**Results for crystals of two elements: maximum zone-centre phonon frequency without LO shift, density, minimum optical phonon frequency and volume per atom**

This table holds calculated maximum zone-centre phonon frequency without LO shift, density, minimum optical phonon frequency and volume per atom for 12 crystals of two elements, obtained with PET-OMAD-S in UPET.

| crystal | max. phonon at Γ, no LO shift (cm⁻¹) | density (g/cm³) | min. optical phonon at Γ (cm⁻¹) | volume per atom (Å³) |
|---|---|---|---|---|
| BiF3 (Fm-3m) | 344.9 | 9.570 | -139 | 11.5 |
| TiO2 (C2/m) | 825.3 | 3.748 | 115 | 11.8 |
| NiS (R3m) | 385.1 | 5.714 | 160 | 13.2 |
| RhRu3 (Cmcm) | 253.4 | 12.644 | 138 | 13.3 |
| CuMo (P4/mmm) | 247.6 | 9.910 | 154 | 13.4 |
| GaRe3 (Pm-3n) | 236.0 | 18.153 | 62 | 14.4 |
| NaO (P4_2/mmc) | 409.3 | 2.006 | -757 | 16.1 |
| ScPt2 (cubic Laves) | 273.7 | 14.144 | -57 | 17.0 |
| Al2In (I4/mmm) | 257.3 | 4.823 | 35 | 19.4 |
| Hf2Hg (I4/mmm) | 150.4 | 14.694 | 83 | 21.0 |
| Sn4S5 (I4/m) | 212.4 | 4.952 | 68 | 23.7 |
| AuSb4 (C2/c) | 141.4 | 8.612 | 25 | 26.4 |

- AuSb4 had the largest volume per atom, 26.4 Å³, and BiF3 the smallest, 11.5 Å³.
- Where the volume per atom was larger, the maximum zone-centre phonon frequency without LO shift was usually lower.
- NaO and RhRu3 went against this. NaO had the larger volume per atom, 16.1 Å³ against 13.3 Å³, but its maximum zone-centre phonon frequency without LO shift, 409.3 cm⁻¹, was higher than the 253.4 cm⁻¹ of RhRu3.

Any negative value in the table of phonon frequencies represented an imaginary frequency and showed that the structure was unstable in this form.